Values of shear modulus, band gap and transverse speed of sound are given for 12 crystals with the antifluorite structure. They were obtained from LDA calculations run in CP2K 2026.2. Unlike the other columns, the mean atomic mass requires no calculation beyond the formula.

| crystal | mean atomic mass (u) | shear modulus (GPa) | band gap (eV) | transverse speed of sound (km/s) |
|---|---|---|---|---|
| Cd2Ge | 99.1 | 11 | 0.00 | 1.23 |
| Ca2Si | 36.1 | 26 | 0.45 | 3.58 |
| Cu2C | 46.4 | 76 | 0.00 | 3.09 |
| Al2Co | 37.6 | 55 | 0.00 | 3.53 |
| Ca2Ge | 50.9 | 26 | 0.47 | 3.00 |
| K2Te | 68.6 | 7 | 2.14 | 1.64 |
| Mg2Si | 25.6 | 49 | 0.24 | 4.91 |
| Al2Ni | 37.6 | 58 | 0.00 | 3.64 |
| Zn2Ge | 67.8 | 13 | 0.00 | 1.41 |
| Ca2Sn | 66.3 | 23 | 0.61 | 2.63 |
| Cs2Te | 131.1 | 4 | 1.73 | 0.94 |
| Rb2Te | 99.5 | 6 | 1.82 | 1.29 |

A higher mean atomic mass mostly goes with a lower transverse speed of sound in these crystals. A deviation: K2Te has mean atomic mass 68.6 u and transverse speed of sound 1.64 km/s, while Zn2Ge has mean atomic mass 67.8 u and transverse speed of sound 1.41 km/s. Although the mean atomic mass of K2Te is higher, its transverse speed of sound is higher. For the 3 members that contain tellurium, the mean transverse speed of sound is 1.29 km/s. For all other members it is 3.00 km/s.

Calculated with LDA, a band gap is usually smaller than the measured one.